For 7 crystals of space group P4/mmm that contain nickel, the density of states near the Fermi level, degree of spin polarisation near the Fermi level and net spin moment per atom shown below come from calculations with vdW-DF-cx, run in SIESTA 5.4.2.

| crystal | DOS within 0.2 eV of the Fermi level (states/eV per atom) | degree of spin polarisation (%) | net moment per atom (μB) |
|---|---|---|---|
| Co3Ni | 1.10 | 71.2 | 1.356 |
| Fe3Ni2 | 0.69 | 11.8 | 1.693 |
| FeNi | 0.63 | 30.5 | 1.579 |
| NiPt | 1.56 | 49.3 | 0.516 |
| Co6NiPt | 1.13 | 68.7 | 1.371 |
| CoNi | 1.12 | 73.1 | 1.138 |
| Fe6NiPt | 0.93 | 59.8 | 2.155 |

By and large, the larger the net spin moment per atom, the lower the density of states near the Fermi level. Not every pair fits. With a net spin moment per atom of 2.155 μB, Fe6NiPt is ahead of FeNi at 1.579 μB, but its density of states near the Fermi level of 0.93 states/eV per atom is higher than the 0.63 states/eV per atom of FeNi.

The 3 crystals that contain iron have a mean net spin moment per atom of 1.809 μB, the others one of 1.095 μB. Looking at net spin moment per atom alone, Fe6NiPt leads with 2.155 μB, and NiPt trails with 0.516 μB.